## Table of mean nearest-neighbour distance, formation energy and density of states near the Fermi level for crystals of space group Amm2

I used VASP 6.6.1 with PBEsol to calculate the mean nearest-neighbour distance, formation energy and density of states near the Fermi level of 9 crystals of space group Amm2. The table collects the results. The mean atomic mass in the table is not a calculated result. It follows from the formula.

<table>
<tr><th>crystal</th><th>mean atomic mass (u)</th><th>mean nearest-neighbour distance (Å)</th><th>formation energy (eV/atom)</th><th>DOS within 0.2 eV of the Fermi level (states/eV per atom)</th></tr>
<tr><td>NiPd5Si3</td><td>75.01</td><td>2.4249</td><td>-0.69</td><td>0.2</td></tr>
<tr><td>Pd3PtRu2Si3</td><td>88.97</td><td>2.4078</td><td>-0.56</td><td>0.5</td></tr>
<tr><td>TiIrSi4</td><td>58.74</td><td>2.5331</td><td>-0.38</td><td>0.5</td></tr>
<tr><td>TiWSi4</td><td>57.34</td><td>2.5538</td><td>-0.32</td><td>0.5</td></tr>
<tr><td>TiAl4W</td><td>56.61</td><td>2.6706</td><td>-0.21</td><td>0.6</td></tr>
<tr><td>Ni5AuSn2</td><td>90.98</td><td>2.5693</td><td>-0.16</td><td>0.6</td></tr>
<tr><td>Ga4Ag3</td><td>86.07</td><td>2.7128</td><td>0.02</td><td>0.3</td></tr>
<tr><td>Fe5Co2Pd2Pt</td><td>80.50</td><td>2.4680</td><td>0.02</td><td>0.8</td></tr>
<tr><td>Fe6CoPd</td><td>62.55</td><td>2.4447</td><td>0.05</td><td>0.8</td></tr>
</table>

The formation energy of Fe6CoPd, 0.05 eV/atom, is the highest in the table, and that of NiPd5Si3, -0.69 eV/atom, is the lowest. Crystals with a higher density of states near the Fermi level mostly have a higher formation energy as well. I note TiAl4W and Ga4Ag3 as one departure from the rule. The density of states near the Fermi level of TiAl4W (0.6 states/eV per atom) is higher than that of Ga4Ag3 (0.3 states/eV per atom), and still its formation energy, -0.21 eV/atom, is lower than 0.02 eV/atom.